# Electron affinity and ionisation energy for a set of films with (100) faces that contain oxygen

This section collects electron affinity and ionisation energy for 14 films with (100) faces that contain oxygen. The values are results of PBEsol calculations carried out with SIESTA.

| crystal | crystal structure | film | electron affinity (eV) | ionisation energy (eV) |
|---|---|---|---|---|
| SrYCoO4(100) | I4mm | 3.7 Å | 2.903 | 3.0 |
| BaFe2S2O(100) | Pmmn | 5.8 Å | 3.266 | 3.3 |
| Zr2Hf3O10(100) | – | 9 Å, Zr at the surface | 1.934 | 4.9 |
| HfO2(100) | – | 9 Å, Hf at the surface | 1.679 | 5.0 |
| SrHfO3(100) | I4/mcm | 8.6 Å | 1.905 | 5.7 |
| Al3InO6(100) | – | 12 Å, In at the surface | 3.480 | 6.7 |
| ZrHfO4(100) | P2_1 | 10.1 Å | 3.632 | 7.0 |
| Al2O3(100) | – | 12 Å, Al at the surface | 2.698 | 7.1 |
| HfTiO4(100) | – | 12 Å, O at the surface | 3.702 | 7.1 |
| LaNbSi2O8(100) | I-4m2 | 6.9 Å | 4.626 | 7.2 |
| Al3GaO6(100) | – | 12 Å, Ga at the surface | 3.564 | 7.2 |
| ZrO2(100) | Pca2_1 | 5.3 Å | 3.549 | 7.2 |
| TiO2(100) | C2/m | 17.5 Å | 4.662 | 7.4 |
| SiGeO4(100) | P-42_1m | 4.3 Å | 5.426 | 8.6 |

When the crystals are compared pairwise, the one with the higher ionisation energy mostly has the larger electron affinity too. Against this trend, HfO2(100) has a higher ionisation energy than SrYCoO4(100) (5.0 eV versus 3.0 eV), and still the electron affinity of HfO2(100) is smaller: 1.679 eV against 2.903 eV. The comparison of SrHfO3(100) with BaFe2S2O(100) also runs against the tendency. Although the ionisation energy of SrHfO3(100) is higher (5.7 eV against 3.3 eV), its electron affinity of 1.905 eV is smaller than the 3.266 eV found for BaFe2S2O(100). Although Al2O3(100) and LaNbSi2O8(100) are very close in ionisation energy, at 7.1 eV and 7.2 eV, their values of the electron affinity, 2.698 eV and 4.626 eV, are clearly apart.